Each row is one of 9 crystals of three elements. The effective electron mass, band gap and effective hole mass come from calculations with r2SCAN+D3(BJ). The program was the unnamed code. The geometries come from an earlier relaxation with r2SCAN.

| crystal | electron mass (mₑ) | band gap (eV) | hole mass (mₑ) |
|---|---|---|---|
| Ba3SrO8 (Immm) | 0.602 | 2.9 | 2.85 |
| HfGeO4 (Pmn2_1) | 0.387 | 2.8 | 1.80 |
| Lu2SO2 (Ima2) | 0.507 | 2.7 | 1.72 |
| Y2CdS4 (spinel) | 0.263 | 1.6 | 0.57 |
| ZrGeO4 (Pmn2_1) | 0.426 | 2.7 | 1.81 |
| CaMgSe2 (C2/m) | 0.264 | 2.7 | 0.45 |
| BaSr3O8 (Immm) | 0.605 | 3.3 | 2.57 |
| Al3InO6 (R-3) | 0.389 | 4.6 | 1.96 |
| LaNbSe4 (I4_1/a) | 1.492 | 1.1 | 0.95 |

- Of all the crystals here, Al3InO6 has the largest band gap: 4.6 eV. At the other end sits LaNbSe4, with 1.1 eV.
- Crystals with a larger effective hole mass tend to have a larger band gap as well. The rule is not strict.
- Ba3SrO8 and Al3InO6 break the pattern. With 2.85 mₑ against 1.96 mₑ, Ba3SrO8 has the larger effective hole mass. Its band gap of 2.9 eV is smaller than the 4.6 eV of Al3InO6.
- The same happens with LaNbSe4 and CaMgSe2. Of the two, LaNbSe4 has the larger effective hole mass: 0.95 mₑ as against 0.45 mₑ. But the band gap of LaNbSe4 is smaller than that of CaMgSe2, at 1.1 eV as against 2.7 eV.